### Table of maximum atomic spin moment and formation energy for crystals that contain molybdenum

Calculations with PBEsol in GPAW 26.7.0 gave the maximum atomic spin moment and formation energy of the 9 crystals that contain molybdenum listed here. The mean atomic mass came from the formula alone and needed no calculation.

| crystal | max. spin moment of an atom (μB) | formation energy (eV/atom) | mean atomic mass (u) |
|---|---|---|---|
| Ti6NbCo16Mo (I-42m) | 0.29 | -0.28 | 59.1 |
| Ti2CoMo (P4/mmm) | 0.31 | -0.26 | 62.7 |
| Ti4MoAs4C (P3m1) | 0.33 | -0.58 | 59.9 |
| Al4Mo (Immm) | 0.34 | 0.15 | 40.8 |
| Sr2CdMoS6 (I4/m) | 0.53 | -1.01 | 57.6 |
| Zr3VRuMoSi3 (Pm) | 0.76 | -0.79 | 67.3 |
| ZrHfTiMoO8 (P2) | 1.40 | -2.91 | 45.1 |
| MnMoO4 (Cmmm) | 2.33 | -1.86 | 35.8 |
| FeMo4S8 (F-43m) | 2.99 | -0.77 | 53.5 |

A higher formation energy mostly went together with a smaller maximum atomic spin moment. The tendency did not hold for Al4Mo and Ti6NbCo16Mo. With a higher formation energy (0.15 eV/atom against -0.28 eV/atom), Al4Mo nevertheless had the larger maximum atomic spin moment of the two (0.34 μB against 0.29 μB). FeMo4S8 and Sr2CdMoS6 likewise did not follow the tendency: with -0.77 eV/atom against -1.01 eV/atom, FeMo4S8 had the higher formation energy, while its maximum atomic spin moment was larger, at 2.99 μB against 0.53 μB for Sr2CdMoS6. The maximum atomic spin moment ranged from 0.29 μB for Ti6NbCo16Mo to 2.99 μB for FeMo4S8.